Band gap, ionisation energy and electron affinity of films with (001) faces

Listed here are 7 films with (001) faces, each with its band gap, ionisation energy and electron affinity as calculated in VASP at the LAK level. The geometries were taken from an earlier relaxation with PBEsol.

| crystal | crystal structure | film | band gap (eV) | ionisation energy (eV) | electron affinity (eV) |
|---|---|---|---|---|---|
| LiI(001) | rock salt | 11.8 Å | 5.21 | 6.3 | 1.128 |
| ScAlN2(001) | I4_1/amd | 8.4 Å | 2.03 | 4.0 | 1.957 |
| Sc2AlN3(001) | Immm | 18.3 Å | 1.12 | 3.6 | 2.494 |
| HfO2(001) | P2_1/c | 7.8 Å | 4.71 | 7.6 | 2.917 |
| ScInN2(001) | I4_1/amd | 6.8 Å | 0.59 | 3.9 | 3.340 |
| YInN2(001) | I4_1/amd | 9.3 Å | 0.38 | 3.8 | 3.468 |
| Ge2SnO6(001) | C2/c | 10.6 Å | 1.87 | 7.6 | 5.712 |

As a rule of thumb for this table, a higher ionisation energy goes along with a larger band gap, though not in every case. The tendency does not hold for Ge2SnO6(001) and LiI(001). Although the ionisation energy of Ge2SnO6(001) is higher (7.6 eV against 6.3 eV), its band gap is smaller than that of LiI(001) (1.87 eV against 5.21 eV). Splitting the table helps here: the 4 crystals that contain nitrogen reach a mean band gap of 1.03 eV, and the remaining ones 3.93 eV.